For 11 crystals that contain zinc, the table gives mean nearest-neighbour distance and density as calculated with PBEsol in VASP. Unlike the other columns, the mean atomic mass comes from the formula, not from the calculations.

```
crystal     structure  mean nearest-neighbour distance (Å)  mean atomic mass (u)  density (g/cm³)
BaZnFeH6        F-43m                               1.7967                  29.4             4.82
Sc2ZnSiO6      P2_1/c                               1.8707                  27.9             4.86
ZnPdF6            R-3                               1.9338                  35.7             4.88
Zn3Cu2O5          R3m                               1.9515                  40.3             5.81
Mn6ZnAgN2      P4/mmm                               2.0416                  53.1             8.08
ZnGeAs2           R3m                               2.4167                  72.0             5.28
Mg2ZnHgSe4         Cm                               2.5188                  78.8             5.06
Zr2ZnCu3        P-3m1                               2.6465                  73.1             7.87
ZnAg2SnTe4        I-4                               2.6798                 113.8             6.06
ZnGeTe3            Pm                               2.7206                 104.2             6.28
Zn3Ag3Au2        P4mm                               2.7288                 114.2            12.10
```

Crystals with a higher density mostly have a larger mean nearest-neighbour distance as well, though not without exceptions. Mn6ZnAgN2 runs against this: its density is higher than that of ZnAg2SnTe4 (8.08 g/cm³ against 6.06 g/cm³), yet its mean nearest-neighbour distance, 2.0416 Å, is smaller than the 2.6798 Å of ZnAg2SnTe4. Likewise, Zn3Cu2O5 has a higher density than Mg2ZnHgSe4 (5.81 g/cm³ vs. 5.06 g/cm³), and still the mean nearest-neighbour distance of Zn3Cu2O5, 1.9515 Å, is smaller than that of Mg2ZnHgSe4, 2.5188 Å.